Listed here are 8 crystals that contain zinc with their band gaps, as calculated with HSE12 in VASP 6.6.1. Before these calculations I relaxed the crystal structures with a different method, r2SCAN. The mean atomic mass in the table is not a result of the calculations. It follows directly from the formula.

```
crystal        structure  mean atomic mass (u)  band gap (eV)
V2ZnO6              C2/m                 29.25          4.086
InGaZnO4             R3m                 44.85          3.467
ZnGa2In2CuO8          Pm                 44.71          2.534
ZnTe              P6_422                 96.49          1.597
ZnSnAsP       I2_12_12_1                 72.50          1.430
ZnCu2GeSe4         I-42m                 72.62          1.200
ZnCu2GeTe4           I-4                 96.94          0.796
ZnHg2Te3      I2_12_12_1                141.56          0.000
```

On the whole, the mean atomic mass is lower where the band gap is larger. The tendency does not hold for InGaZnO4 and ZnGa2In2CuO8: with 3.467 eV the band gap of InGaZnO4 is larger than the 2.534 eV of ZnGa2In2CuO8, while the mean atomic mass of InGaZnO4, 44.85 u, is higher than that of ZnGa2In2CuO8, 44.71 u.